**Table of maximum gap near the Fermi level and change in volume per atom for point defects in crystals that contain selenium**

Calculated maximum gap near the Fermi level and change in volume per atom of 12 point defects in crystals that contain selenium (PBE+D3(BJ), the unnamed code).

| crystal | crystal structure | defect | max. gap near the Fermi level (eV) | change in volume (%) |
|---|---|---|---|---|
| W2Se3S | Cm | 25% Nb | 0.789 | 0.3 |
| W2TeSe3 | P3m1 | As-doped, cell of 24 atoms | 0.711 | -1.4 |
| Mo3TeSeS4 | Cm | Br-doped, cell of 45 atoms | 0.687 | 0.8 |
| MoSe2 | R3m | 12.5% Cl, −0.75% biaxial strain in the (0001) plane | 0.572 | 0.1 |
| SnSeS | P-3m1 | Cl-doped, −0.8% biaxial strain in the (0001) plane, cell of 24 atoms | 0.523 | 0.5 |
| Al2Ga2Se3S | P3m1 | P-doped, cell of 48 atoms | 0.517 | -1.1 |
| WMoSe2S2 | P3m1 | As-doped, cell of 48 atoms | 0.498 | -0.5 |
| Sb4Te3Se3 | Pm | Pb-doped, cell of 40 atoms | 0.480 | 0.0 |
| Zr3Se4S2 | R3 | Sb-doped, cell of 36 atoms | 0.287 | -0.1 |
| WTeSe | P6_3mc | P-doped, cell of 24 atoms | 0.214 | -1.4 |
| ZrSnSe4 | P-3m1 | 11.1% In | 0.203 | -0.1 |
| Se | P3_221 | 1.85% Sb | 0.202 | 1.4 |

Across the table, change in volume per atom and maximum gap near the Fermi level vary without a clear relation. Mean change in volume per atom: -0.8 % for the 4 crystals that contain tungsten, 0.2 % for the rest.